Using HSE06 as implemented in the unnamed code, we obtain the volume per atom and density of 9 crystals that contain cadmium, shown in the table. The calculations do not produce the mean atomic mass, which follows from the chemical formula.

| crystal | structure | volume per atom (Å³) | density (g/cm³) | mean atomic mass (u) |
|---|---|---|---|---|
| CdO | rock salt | 13.0 | 8.2 | 64.2 |
| CdSe | rock salt | 23.0 | 6.9 | 95.7 |
| CdGeAs2 | I-42d | 25.3 | 5.5 | 83.7 |
| CdS | zinc blende | 25.5 | 4.7 | 72.2 |
| CdHgS2 | P-4m2 | 25.7 | 6.1 | 94.3 |
| CdTe | rock salt | 28.2 | 7.1 | 120.0 |
| CdHg3Se4 | P-43m | 29.4 | 7.3 | 128.8 |
| Cd2TeSe | P-4m2 | 32.0 | 5.6 | 107.8 |
| CdTe | zinc blende | 35.4 | 5.6 | 120.0 |

The volume per atom ranges from 13.0 Å³ for CdO to 35.4 Å³ for CdTe (zinc blende). The mean atomic mass mostly increases along with the volume per atom: a larger volume per atom usually comes with a higher mean atomic mass. Compared with CdSe, CdS has a larger volume per atom (25.5 Å³ against 23.0 Å³) but a lower mean atomic mass (72.2 u against 95.7 u), contrary to the trend. Averaged over the 3 crystals that contain tellurium, the volume per atom is 31.9 Å³, compared with 23.6 Å³ for the rest.